## Crystals of space group C222: density and effective hole mass

For 11 crystals of space group C222, the density and effective hole mass were calculated with r2SCAN using VASP 6.6.1, and the results are collected below.

```
crystal       density (g/cm³)  hole mass (mₑ)
Al2B4P5N                2.830           0.404
Sc4Cu2AsPSe4            4.001           1.047
Mg3Te2Se                4.076           0.544
Al2GaN3                 4.270           0.639
Ga6AsP5                 4.351           0.211
Mg2ZnCd3Te6             5.020           0.315
MgZn5O6                 5.220           0.668
AlGa5Sb6                5.283           0.083
AlGa2In2Sb5             5.301           0.066
Zn6Te4SeS               5.411           0.252
ZnCd3HgTe4Se            6.082           0.166
```

The highest density belongs to ZnCd3HgTe4Se, and the lowest to Al2B4P5N. Crystals with a larger effective hole mass mostly have a lower density.

MgZn5O6 does not fit this tendency. Its effective hole mass is larger than that of Al2B4P5N (0.668 mₑ against 0.404 mₑ), yet its density is higher (5.220 g/cm³ against 2.830 g/cm³). The 3 crystals that contain phosphorus have a mean density of 3.727 g/cm³, the others one of 5.083 g/cm³.